# Computed band gaps for crystals that contain indium

Using VASP with PBE+rVV10L, the band gaps were calculated for 6 crystals that contain indium, and the results are collected below. The structures used here are those obtained from an earlier relaxation with PBEsol. Mean atomic mass is included as a quantity fixed by the formula, independent of the calculations. Whether all of these crystals can be made is not addressed by calculations of this type, and some of them are purely hypothetical.

```json
[
  {"crystal": "In2Co3Pd3Sn2", "structure": "Pmm2", "mean atomic mass (u)": 96, "band gap (eV)": 0.00},
  {"crystal": "InCuSn2P4", "structure": "I-4", "mean atomic mass (u)": 67, "band gap (eV)": 0.24},
  {"crystal": "In2SbP", "structure": "P-4m2", "mean atomic mass (u)": 96, "band gap (eV)": 0.00},
  {"crystal": "AlInAs2", "structure": "F-43m", "mean atomic mass (u)": 73, "band gap (eV)": 0.64},
  {"crystal": "InP", "structure": "wurtzite", "mean atomic mass (u)": 73, "band gap (eV)": 0.72},
  {"crystal": "SrAl2InSb", "structure": "P3m1", "mean atomic mass (u)": 76, "band gap (eV)": 0.00}
]
```

In general, the band gap is smaller where the mean atomic mass is higher, although the trend is not strict. The tendency does not hold for InP compared with InCuSn2P4. Although the mean atomic mass of InP is higher, 73 u as opposed to 67 u, its band gap of 0.72 eV is larger than the 0.24 eV of InCuSn2P4.